This table collects electron affinity, band gap and ionisation energy for 6 films with (11-20) faces that contain phosphorus, all obtained from SCAN calculations in GPAW. Structures: relaxed in advance with PBE, not with the method used for these values.

<table>
<tr><th>crystal</th><th>crystal structure</th><th>film</th><th>electron affinity (eV)</th><th>band gap (eV)</th><th>ionisation energy (eV)</th></tr>
<tr><td>Al3As2P(11-20)</td><td>P3m1</td><td>8.0 Å</td><td>4.236</td><td>1.5</td><td>5.755</td></tr>
<tr><td>Ga2AsP(11-20)</td><td>R3m</td><td>8.0 Å</td><td>4.000</td><td>1.4</td><td>5.411</td></tr>
<tr><td>GaAlP2(11-20)</td><td>P3m1</td><td>7.8 Å</td><td>3.904</td><td>2.1</td><td>5.987</td></tr>
<tr><td>AlGa2AsP2(11-20)</td><td>P3m1</td><td>4.0 Å</td><td>3.675</td><td>2.2</td><td>5.865</td></tr>
<tr><td>AlGa2As2P(11-20)</td><td>P3m1</td><td>4.0 Å</td><td>3.660</td><td>2.1</td><td>5.733</td></tr>
<tr><td>CaCuP(11-20)</td><td>P6_3/mmc</td><td>6.1 Å</td><td>3.577</td><td>0.7</td><td>4.272</td></tr>
</table>

AlGa2AsP2(11-20) has the largest band gap in the table, 2.2 eV, and CaCuP(11-20) the smallest, 0.7 eV. Sorting by band gap shows a tendency: a larger band gap is usually paired with a higher ionisation energy. One exception is AlGa2AsP2(11-20) against GaAlP2(11-20): AlGa2AsP2(11-20) has the larger band gap (2.2 eV against 2.1 eV), yet its ionisation energy is lower (5.865 eV against 5.987 eV).